The table lists the maximum atomic spin moment and volume per atom of 11 crystals of space group P-6, as calculated with PBE in VASP. Unlike the other values, the mean atomic mass is obtained from the formula alone.

```
crystal,max. spin moment of an atom (μB),volume per atom (Å³),mean atomic mass (u)
LaCeBr6,0.99,32.0,94.8
Mn3Ni6Pd5As7,2.24,14.1,74.9
Ba2CuS3,0.33,35.6,72.4
Y2Co12As7,0.98,13.4,67.1
Zn2Co12Sb3P4,0.34,13.0,63.2
Sc2Cr3Co9As7,1.87,13.5,61.9
Ca2Ni12As4P3,0.00,13.3,56.1
Sr2CuS3,0.33,31.3,55.8
Y2Co3Ni9P7,0.14,12.2,52.4
Li2Co12P7,0.00,11.3,44.7
Ca2CuS3,0.33,27.7,40.0
```

Crystals that contain arsenic, 4 in number, have a mean maximum atomic spin moment of 1.27 μB. For the others the mean is 0.35 μB. A tendency is seen for the maximum atomic spin moment to be larger in crystals whose mean atomic mass is higher. Ca2Ni12As4P3 does not follow this tendency. Compared with Ca2CuS3, it has the higher mean atomic mass (56.1 u against 40.0 u), but the smaller maximum atomic spin moment (0.00 μB against 0.33 μB).